For 11 crystals that contain mercury I computed the mean nearest-neighbour distance, minimum direct gap and density with r2SCAN in the unnamed code. The table gives the results.

\begin{tabular}{lrrrr}
\hline
crystal & structure & mean nearest-neighbour distance (Å) & minimum direct gap (eV) & density (g/cm³) \\
\hline
Al4HgAs4Se & R3m & 2.46 & 1.52 & 4.769 \\
HgCdTe2 & Cm & 2.84 & 0.17 & 6.667 \\
Mg2CdHgTe4 & P3m1 & 2.82 & 0.96 & 5.228 \\
HgCdSe2 & Cm & 2.66 & 0.18 & 6.696 \\
CdHg2Te3 & C2 & 2.72 & 1.20 & 7.533 \\
Zn2CdHgSe4 & R3m & 2.52 & 0.52 & 6.098 \\
Zn2CdHg2Te5 & Imm2 & 2.75 & 0.49 & 6.538 \\
MgHg4S5 & I-4m2 & 2.53 & 0.38 & 6.474 \\
HgPb2F6 & I4/mmm & 2.32 & 3.27 & 8.369 \\
Mg2ZnCd2HgTe6 & C2 & 2.75 & 1.36 & 5.376 \\
Cd2HgSe2S & I-4m2 & 2.61 & 0.50 & 6.111 \\
\hline
\end{tabular}

Across these crystals, the minimum direct gap shows no clear dependence on the density. Taking the 3 crystals that contain magnesium separately, I get a mean density of 5.693 g/cm³. The other crystals average 6.598 g/cm³.